# Calculated elastic constant C44 and mean nearest-neighbour distance of crystals that contain tin

For 10 crystals that contain tin, the elastic constant C44 and mean nearest-neighbour distance were calculated with rVV10 in VASP and are given in the table. The mean atomic mass column follows directly from each formula.

| crystal | structure | mean atomic mass (u) | C44 (GPa) | mean nearest-neighbour distance (Å) |
|---|---|---|---|---|
| TiSnPb2O6 | P4mm | 67.7 | 40.6 | 2.08 |
| SnO2 | I4_1/amd | 50.2 | 32.6 | 2.09 |
| GeSnO2 | P4/nmm | 55.8 | 22.1 | 2.19 |
| SnPbO3 | cubic perovskite | 74.8 | 76.5 | 2.24 |
| BaSnO2 | P4mm | 72.0 | 28.5 | 2.38 |
| SnSe2 | CdI2 type | 92.2 | 9.0 | 2.79 |
| CdSnS2 | P4/mmm | 73.8 | 21.9 | 2.85 |
| GeSnS2 | P4/mmm | 63.9 | 22.1 | 2.86 |
| GeSnSe2 | P4/mmm | 87.3 | 21.5 | 2.98 |
| GeSnTe2 | P4/mmm | 111.6 | 19.2 | 3.15 |

Elastic constant C44 ranges from 9.0 GPa for SnSe2 to 76.5 GPa for SnPbO3. Mean nearest-neighbour distance and elastic constant C44 tend to move in opposite directions in this table. SnPbO3 goes against this: its mean nearest-neighbour distance is larger than that of SnO2 (2.24 Å against 2.09 Å), yet its elastic constant C44 is higher (76.5 GPa against 32.6 GPa). Mean elastic constant C44: 40.1 GPa for the 5 crystals that contain oxygen, 18.7 GPa for the rest. Going down the group, each step lowers the elastic constant C44: GeSnS2 22.1 GPa, GeSnSe2 21.5 GPa, GeSnTe2 19.2 GPa.